## Transverse speed of sound and density: crystals of space group P4mm

We calculated the transverse speed of sound and density of 9 crystals of space group P4mm with PET-OMat-S, using UPET. The table collects the results.

```
crystal        transverse speed of sound (km/s)  density (g/cm³)
Ti2CuRh                                     2.8             7.40
Al3Ni3CuPt                                  2.6             8.60
Co3Cu3Pt2                                   2.4            12.51
TiCuRuW                                     2.7            11.41
MnFeCo2Ni2Pt2                               2.7            12.24
MnCo2Pd                                     2.5             9.18
MnFe2Ni5Pt2                                 2.5            11.44
Mg2Co3Ni3C2                                 3.6             6.50
Mg2Fe3Co3C2                                 3.9             6.35
```

The density ranges from 6.35 g/cm³ for Mg2Fe3Co3C2 up to 12.51 g/cm³ for Co3Cu3Pt2. Crystals with a higher transverse speed of sound mostly have a lower density. MnFeCo2Ni2Pt2 and MnCo2Pd go against this. MnFeCo2Ni2Pt2 has the higher transverse speed of sound, 2.7 km/s to 2.5 km/s, while its density of 12.24 g/cm³ is higher than the 9.18 g/cm³ of MnCo2Pd.